Table of mean nearest-neighbour distance and surface energy for films that contain silicon

For 11 films that contain silicon, the mean nearest-neighbour distance and surface energy were calculated with PET-MAD-S 1.6 in UPET and are given in the table.

```
crystal         crystal structure    film  mean nearest-neighbour distance (Å)  surface energy (J/m²)
HfPdSi(001)                  Pnma   7.6 Å                                 2.54                   2.54
Si3SnC4(11-20)               P3m1   6.4 Å                                 1.84                   2.14
WSiGe(110)                   I4mm   9.2 Å                                 2.57                   1.76
TiSi(100)                    Cmmm   9.1 Å                                 2.61                   1.74
HfSiC2(11-20)              P6_3mc   6.6 Å                                 1.90                   1.56
PdPtSiGe(010)              P2_1/m   7.2 Å                                 2.41                   1.34
SnGeSiC(11-20)                R3m   5.7 Å                                 2.04                   1.25
SiC(010)                       Cm   8.4 Å                                 1.71                   1.23
BaAlSi(11-20)               P-6m2   8.6 Å                                 2.80                   0.89
BaSi2(110)               I4_1/amd   5.0 Å                                 2.67                   0.56
CsKSiF6(110)                F-43m  12.1 Å                                 1.95                   0.15
```

HfPdSi(001) has the highest surface energy of the table, 2.54 J/m², and CsKSiF6(110) the lowest, 0.15 J/m². No systematic connection between the mean nearest-neighbour distance and the surface energy can be made out from the values listed.